For 9 crystals that contain copper, the minimum direct gap, effective electron mass, density and volume per atom were calculated with LDA in SIESTA, and the results are collected below.

| crystal | structure | minimum direct gap (eV) | electron mass (mₑ) | density (g/cm³) | volume per atom (Å³) |
|---|---|---|---|---|---|
| NaCuO | I4/mmm | 1.514 | 0.61 | 4.0 | 14.153 |
| Na2CuBr2Cl | P3m1 | 1.880 | 0.29 | 4.1 | 20.721 |
| CuAg2PS4 | I-4 | 1.306 | 0.20 | 4.8 | 18.856 |
| AlCuBr4 | C2/m | 1.380 | 0.71 | 4.9 | 23.236 |
| NaNb2CuO6 | R3 | 0.842 | 0.99 | 5.5 | 11.042 |
| Cu5AuBr6 | P3m1 | 0.416 | 0.14 | 6.2 | 22.134 |
| Cu2O | Pn-3m | 0.650 | 0.90 | 6.5 | 12.177 |
| Cu2AuI3 | P3m1 | 0.647 | 0.12 | 7.2 | 27.138 |
| CuAgBi2O4 | P-6m2 | 1.270 | 0.40 | 7.7 | 17.500 |

The effective electron mass ranges from 0.12 mₑ for Cu2AuI3 up to 0.99 mₑ for NaNb2CuO6. Crystals with a larger volume per atom tend to have a smaller effective electron mass.

One exception is AlCuBr4, which has a larger volume per atom than CuAg2PS4 (23.236 Å³ against 18.856 Å³) but a larger effective electron mass (0.71 mₑ against 0.20 mₑ). Averaged over the 4 crystals that contain oxygen, the effective electron mass comes to 0.72 mₑ. For the remaining crystals the mean is 0.29 mₑ.